### Zirconium vacancies in crystals that contain oxygen: calculated maximum atomic spin moment, gap between filled and empty levels and defect formation energy

The table lists the maximum atomic spin moment, gap between filled and empty levels and defect formation energy of 14 zirconium vacancies in crystals that contain oxygen. All values were calculated with PBEsol in VASP 6.6.1.

| crystal | crystal structure | defect | max. spin moment of an atom (μB) | gap between filled and empty levels (eV) | defect formation energy (eV) |
|---|---|---|---|---|---|
| ZrTiO4 | I-4m2 | Zr vacancy, −1% biaxial strain in the (001) plane, cell of 29 atoms | 0.855 | 0.0 | 16.369 |
| Zr2SiGeO8 | I-4 | Zr vacancy (site 2 of 2), cell of 23 atoms | 0.637 | 0.0 | 16.735 |
| Mg2ZrO4 | Imma | Zr vacancy, cell of 27 atoms | 0.611 | 0.0 | 15.869 |
| ZrO2 | P4_2/nmc | Zr vacancy, cell of 23 atoms | 0.558 | 0.2 | 16.528 |
| Zr3HfO8 | P-42m | Zr vacancy (site 1 of 2), cell of 23 atoms | 0.555 | 0.2 | 16.503 |
| Zr3GeO8 | I-42m | Zr vacancy (4-fold site), cell of 23 atoms | 0.549 | 0.0 | 16.789 |
| Zr2HfSiO8 | I-4 | Zr vacancy (4-fold site), cell of 23 atoms | 0.537 | 0.1 | 16.394 |
| ZrHf3O8 | P-4m2 | Zr vacancy, cell of 47 atoms | 0.528 | 0.1 | 16.542 |
| Zr3SiO8 | P-43m | Zr vacancy, cell of 47 atoms | 0.500 | 0.1 | 16.381 |
| Zr3TiO8 | I-42m | Zr vacancy (8-fold site), cell of 23 atoms | 0.468 | 0.0 | 16.667 |
| ZrHfO4 | P2_1/c | Zr vacancy, cell of 35 atoms | 0.439 | 0.0 | 17.438 |
| Zr2HfTiO8 | I-42m | Zr vacancy, cell of 23 atoms | 0.428 | 0.0 | 16.584 |
| ZrZnO3 | R3c | Zr vacancy, cell of 39 atoms | 0.311 | 0.0 | 15.794 |
| ZrHf2TiO8 | P-42m | Zr vacancy, cell of 47 atoms | 0.224 | 0.0 | 16.477 |

The maximum atomic spin moment ranges from 0.224 μB for the Zr vacancy in ZrHf2TiO8 to 0.855 μB for the Zr vacancy in ZrTiO4. Knowing the maximum atomic spin moment of a crystal in this table says little about its gap between filled and empty levels. The Zr vacancy in ZrO2 and the Zr vacancy in Zr3GeO8 have nearly the same maximum atomic spin moment, 0.558 μB and 0.549 μB. Their gaps between filled and empty levels differ clearly, at 0.2 eV and 0.0 eV.

Only neutral defects are treated. The reference for the exchanged atoms is the pure elements.